### Lattice parameter a, band gap and lattice parameter b of crystals of space group Fmm2 that contain selenium

This brief covers 6 crystals of space group Fmm2 that contain selenium. For each, it gives lattice parameter a, band gap and lattice parameter b. The values come from PBE calculations run in GPAW 26.7.0.

```
crystal      a (Å)  band gap (eV)   b (Å)
Zn2Cd2TeSe3   8.51          0.633   8.568
Zn2Hg2TeSe3   8.54          0.000   8.623
Li3PSe2S2     8.17          2.243   8.205
Ga2In2Te3Se   6.70          0.000  11.923
Mg2Zn2TeSe3   8.43          1.551   8.465
FeCu2SnSe4    8.15          0.000   8.162
```

No clear trend links the band gap to the lattice parameter a here. With PBE, calculated band gaps tend to fall below measured values.